For this report I calculated the maximum zone-centre phonon frequency without LO shift, volume per atom and minimum optical phonon frequency of 9 crystals of space group P4/mmm, using rVV10 in the unnamed code, and the results are gathered in the table below.

```
crystal  max. phonon at Γ, no LO shift (cm⁻¹)  volume per atom (Å³)  min. optical phonon at Γ (cm⁻¹)
Hg2SeS                                    189                  23.6                            35.11
CdSnS2                                    179                  23.2                            48.76
YInP2                                     258                  23.0                            38.28
MgSnS2                                    167                  22.2                            21.75
TiInP2                                    287                  19.2                           -91.77
HgPb3O4                                   363                  17.7                          -174.90
ZnPb3O4                                   507                  17.6                          -233.91
MgPb3O4                                   554                  17.3                          -275.48
Al2CoAg                                   341                  14.3                            82.56
```

The volume per atom is largest for Hg2SeS, at 23.6 Å³, and smallest for Al2CoAg, at 14.3 Å³. Broadly speaking, the maximum zone-centre phonon frequency without LO shift falls as the volume per atom rises, though there are some exceptions.

One exception concerns Hg2SeS and MgSnS2. The volume per atom is larger for Hg2SeS (23.6 Å³) than for MgSnS2 (22.2 Å³), while the maximum zone-centre phonon frequency without LO shift of Hg2SeS, at 189 cm⁻¹, is higher than that of MgSnS2, at 167 cm⁻¹. For the 3 crystals that contain sulfur, the average volume per atom comes to 23.0 Å³, against 18.2 Å³ for the remaining crystals.

Following the usual convention, imaginary phonon frequencies are given in the table as negative numbers. A structure with such a frequency is not stable in this form.